**Calculated band gap, ionisation energy, effective electron mass and electron affinity of single layers**

The table below lists the band gap, ionisation energy, effective electron mass and electron affinity of 15 single layers, as calculated with PBEsol in VASP.

```
crystal,band gap (eV),ionisation energy (eV),electron mass (mₑ),electron affinity (eV)
W3MoO8,1.28,6.46,0.399,5.182
Zr2TiSnS8,0.63,6.32,0.392,5.682
MnCdBr3Cl,1.66,6.05,0.736,4.387
AgSbBr4,1.30,5.88,0.408,4.580
BiSb3S6,0.65,5.85,0.158,5.209
Zr8TeSe3S12,0.44,5.74,0.406,5.296
Bi2Sb2TeSe5,0.60,5.61,0.106,5.013
Bi4Sb2Te3S6,0.65,5.54,0.142,4.893
P2Se3,1.78,5.43,0.896,3.650
AlN,2.98,5.41,0.499,2.439
Sb2SeS2,0.81,5.18,0.190,4.375
SrBiS2F,0.78,5.16,0.102,4.381
BiSb3Te4S2,0.71,5.06,0.094,4.351
CaH2O2,3.70,4.83,0.744,1.123
NiH2O2,0.79,2.16,0.712,1.372
```

The effective electron mass ranges from 0.094 mₑ for BiSb3Te4S2 to 0.896 mₑ for P2Se3. A general tendency may be observed here: the larger the band gap, the larger, as a rule, the effective electron mass.

One exception is SrBiS2F. Its band gap of 0.78 eV exceeds the 0.44 eV of Zr8TeSe3S12, while its effective electron mass, at 0.102 mₑ, is smaller than that of Zr8TeSe3S12, at 0.406 mₑ. BiSb3Te4S2 and Zr2TiSnS8 provide another counterexample. With 0.71 eV against 0.63 eV, BiSb3Te4S2 has the larger band gap of the two, but its effective electron mass, 0.094 mₑ, is smaller than the value of 0.392 mₑ for Zr2TiSnS8. Although the band gap of SrBiS2F, 0.78 eV, is close to that of NiH2O2, 0.79 eV, their effective electron masses differ clearly: 0.102 mₑ against 0.712 mₑ. For the 5 crystals that contain bismuth, the mean effective electron mass amounts to 0.120 mₑ, compared with 0.538 mₑ for the remainder of the table.